# Computed lattice parameter c, mean nearest-neighbour distance and minimum direct gap of selected crystals of space group P6_222

Using optB86b-vdW as implemented in VASP, the lattice parameter c, mean nearest-neighbour distance and minimum direct gap of 6 crystals of space group P6_222 were calculated. The results are shown below.

```
crystal,c (Å),mean nearest-neighbour distance (Å),minimum direct gap (eV)
SiO2,5.575,1.6194,5.701
TiO2,6.307,1.8177,3.433
GeO2,6.010,1.7691,2.835
SnO2,6.653,1.9438,1.916
ZnS,8.694,2.3786,1.641
CrSi2,6.354,2.4690,0.528
```

Of all entries, SiO2 has the smallest lattice parameter c at 5.575 Å, and ZnS the largest at 8.694 Å. Crystals with a larger lattice parameter c mostly also have a larger mean nearest-neighbour distance. Not every pair follows the pattern. For SnO2 and CrSi2, the lattice parameters c are 6.653 Å and 6.354 Å, so SnO2 has the larger lattice parameter c, yet the mean nearest-neighbour distances are 1.9438 Å and 2.4690 Å, and the mean nearest-neighbour distance of SnO2 is the smaller one. For SiO2 5.575 Å, GeO2 6.010 Å, SnO2 6.653 Å, where a single element moves down its group, the lattice parameter c rises from each crystal to the next.